## Calculated density and mean nearest-neighbour distance of crystals of two elements

For 11 crystals of two elements we have calculated the density and mean nearest-neighbour distance with AM05, using VASP, and the results are collected in the following table. Unlike the other columns, the mean atomic mass is not calculated but follows from the formula alone.

```
crystal           density (g/cm³)  mean atomic mass (u)  mean nearest-neighbour distance (Å)
TaRu (CsCl type)             15.2                   141                                 2.71
TaAs (P-62m)                 10.9                   128                                 2.51
LaIn2 (Imma)                  7.5                   123                                 3.07
In2Ag (I4/mcm)                8.6                   113                                 2.89
BaSe3 (P-42_1m)               5.6                    94                                 2.63
Ge2Sn (P-6m2)                 5.4                    88                                 2.54
Cu2Sb (P4/nmm)                8.7                    83                                 2.57
TiMo (CsCl type)              7.8                    72                                 2.70
Mo4N3 (I4/mmm)                9.4                    61                                 2.11
AlNi (CsCl type)              6.1                    43                                 2.48
Ge3N4 (P31c)                  5.1                    39                                 1.85
```

The largest mean nearest-neighbour distance in the table belongs to LaIn2 (3.07 Å), the smallest to Ge3N4 (1.85 Å). A higher mean atomic mass mostly goes together with a larger mean nearest-neighbour distance in this table, although some crystals depart from this. One departure from the rule is found in TaAs, whose mean atomic mass of 128 u is higher than the 72 u of TiMo, while its mean nearest-neighbour distance of 2.51 Å is smaller than the 2.70 Å of TiMo.